## Calculated volume per atom and c-axis phonon-limited resistivity at 300 K for crystals of two elements

Listed below are 16 crystals of two elements with their volume per atom and c-axis phonon-limited resistivity at 300 K, as calculated with PBEsol in the unnamed plane-wave code.

| crystal | volume per atom (Å³) | c-axis phonon-limited resistivity at 300 K (μΩ cm) |
|---|---|---|
| MoC (WC type) | 10.158 | 8.68 |
| VNi3 (I4/mmm) | 10.764 | 13.48 |
| Cu3Au (P6_3/mmc) | 12.794 | 2.64 |
| AlCu (WC type) | 13.224 | 7.18 |
| Pd3Pt (P-6m2) | 14.730 | 26.22 |
| WGe2 (I4/mmm) | 14.912 | 23.36 |
| Ti2Mo3 (R-3m) | 15.333 | 23.20 |
| TaGa3 (I4/mmm) | 15.388 | 29.29 |
| TiW3 (P4/mmm) | 15.546 | 6.76 |
| Ti2Ga (P6_3/mmc) | 15.570 | 36.83 |
| NbMo3 (P4/mmm) | 15.793 | 4.62 |
| W5Mo3 (R32) | 15.811 | 16.67 |
| NbW4 (R-3m) | 15.986 | 4.13 |
| Al3Ag (P-3m1) | 16.271 | 5.46 |
| NbAu3 (P4/mmm) | 16.987 | 19.39 |
| Nb7W (I4/mmm) | 17.225 | 18.50 |

The highest c-axis phonon-limited resistivity at 300 K was calculated for Ti2Ga, at 36.83 μΩ cm, and the lowest c-axis phonon-limited resistivity at 300 K for Cu3Au, at 2.64 μΩ cm. In these data, the volume per atom did not follow the c-axis phonon-limited resistivity at 300 K in any recognisable way.